A table of band gaps for crystals of space group I4/mmm that contain tin

Below you will find 6 crystals of space group I4/mmm that contain tin, together with their band gaps. These numbers were calculated using GPAW 26.7.0 and PBEsol. Note for beginners: the structures were not relaxed with the same method. That step was done beforehand with PBE. The mean atomic mass in the table is not a result of the calculations. It follows directly from the chemical formula.

| crystal | mean atomic mass (u) | band gap (eV) |
|---|---|---|
| Ba2SrHf4SnO12 | 69 | 3.385 |
| Ba2SnO4 | 65 | 2.384 |
| CoNi2Sn6 | 99 | 0.000 |
| CuSn2 | 100 | 0.000 |
| SiGe2SnPb8 | 162 | 0.000 |
| Cd2SnF6 | 51 | 1.466 |

Broadly speaking, where the mean atomic mass is higher, the band gap is smaller. Compared with Cd2SnF6, Ba2SrHf4SnO12 has the higher mean atomic mass (69 u against 51 u), yet its band gap of 3.385 eV is larger than the 1.466 eV of Cd2SnF6. With PBEsol, calculated band gaps usually come out smaller than the measured values.